The table lists the band gap, ionisation energy and electron affinity of 7 films that contain scandium, calculated with revPBE in SIESTA. All structures used here had first been relaxed with PBE.

```json
[
  {"crystal": "Sc4InN5(110)", "crystal structure": "I4/mmm", "film": "9.1 Å", "band gap (eV)": 0.9, "ionisation energy (eV)": 3.5, "electron affinity (eV)": 2.61},
  {"crystal": "YScInN3(11-20)", "crystal structure": "P3m1", "film": "5.0 Å", "band gap (eV)": 0.5, "ionisation energy (eV)": 3.1, "electron affinity (eV)": 2.62},
  {"crystal": "Sc2AlN3(001)", "crystal structure": "Immm", "film": "9.2 Å", "band gap (eV)": 1.0, "ionisation energy (eV)": 2.8, "electron affinity (eV)": 1.81},
  {"crystal": "YSc4N5(100)", "crystal structure": "C2/m", "film": "18.8 Å", "band gap (eV)": 0.3, "ionisation energy (eV)": 3.3, "electron affinity (eV)": 2.96},
  {"crystal": "Sc2SeC(11-20)", "crystal structure": "R-3m", "film": "7.0 Å", "band gap (eV)": 0.8, "ionisation energy (eV)": 3.7, "electron affinity (eV)": 2.90},
  {"crystal": "YSc2N3(010)", "crystal structure": "Immm", "film": "4.7 Å", "band gap (eV)": 0.5, "ionisation energy (eV)": 2.7, "electron affinity (eV)": 2.15},
  {"crystal": "ScAlMgO4(11-20)", "crystal structure": "R3m", "film": "4.9 Å", "band gap (eV)": 3.6, "ionisation energy (eV)": 5.1, "electron affinity (eV)": 1.57}
]
```

Crystals with a larger band gap mostly have a smaller electron affinity. The tendency does not hold for Sc2SeC(11-20) and YSc2N3(010). Although the band gap of Sc2SeC(11-20) is larger (0.8 eV against 0.5 eV), its electron affinity is larger (2.90 eV against 2.15 eV). YSc4N5(100) has the largest electron affinity in the table, 2.96 eV, and ScAlMgO4(11-20) has the smallest, 1.57 eV.